For 7 crystals of three elements, the densities of states near the Fermi level were calculated with LDA using GPAW, and the results are collected in the table below. Prior to these calculations, the crystal structures were relaxed with PBEsol. Whereas the other quantities were calculated, the mean atomic mass is fixed by the chemical formula.

| crystal | structure | DOS within 0.2 eV of the Fermi level (states/eV per atom) | mean atomic mass (u) |
|---|---|---|---|
| ZnPbTe2 | R-3m | 0.220 | 132 |
| Fe2PdPt | I4/mmm | 0.661 | 103 |
| Si2Sn5C | P3m1 | 0.309 | 83 |
| TaNb4N5 | P-6m2 | 0.104 | 62 |
| Zr3TiSi4 | Pm | 0.288 | 54 |
| NbMoN2 | Pmm2 | 0.392 | 54 |
| GaNi6Si2 | P-62m | 0.558 | 53 |

The mean atomic mass does not appear to follow the density of states near the Fermi level in any consistent way across this set of crystals. The highest density of states near the Fermi level in the table belongs to Fe2PdPt, at 0.661 states/eV per atom, while the lowest is that of TaNb4N5, at 0.104 states/eV per atom.